**Calculated Fermi velocity and volume per atom for crystals with the Heusler structure**

In this example, VASP 6.6.1 and rev-vdW-DF2 were used to calculate the Fermi velocity and volume per atom for 8 crystals with the Heusler structure, and the results are collected in the table below. The mean atomic mass in the table is not a calculated result. It follows directly from the chemical formula.

| crystal | mean Fermi velocity (×10⁵ m/s) | volume per atom (Å³) | mean atomic mass (u) |
|---|---|---|---|
| CoRu2Sn | 1.915 | 14.500 | 94.95 |
| TiInNi2 | 2.846 | 14.065 | 70.02 |
| TiGaNi2 | 2.848 | 12.520 | 58.74 |
| TiAlNi2 | 3.046 | 12.595 | 48.06 |
| TiNi2Sn | 3.080 | 14.069 | 70.99 |
| TiZnNi2 | 3.433 | 12.421 | 57.66 |
| FeRu2Sn | 3.569 | 14.795 | 94.17 |
| LiPd2Sn | 8.678 | 15.659 | 84.62 |

The largest volume per atom belongs to LiPd2Sn, at 15.659 Å³. At the other end sits TiZnNi2, whose volume per atom of 12.421 Å³ is the smallest in the table. As a general pattern, the volume per atom tends to be larger where the mean atomic mass is higher. Some crystals may not follow it. Not every pair follows it. Compare CoRu2Sn and LiPd2Sn: the mean atomic mass of CoRu2Sn is 94.95 u, that of LiPd2Sn is 84.62 u, but for the volume per atom we find 14.500 Å³ for CoRu2Sn and 15.659 Å³ for LiPd2Sn, so the volume per atom of CoRu2Sn is smaller. On average, the volume per atom is 14.756 Å³ for the 4 crystals that contain tin and 12.900 Å³ for the remaining ones.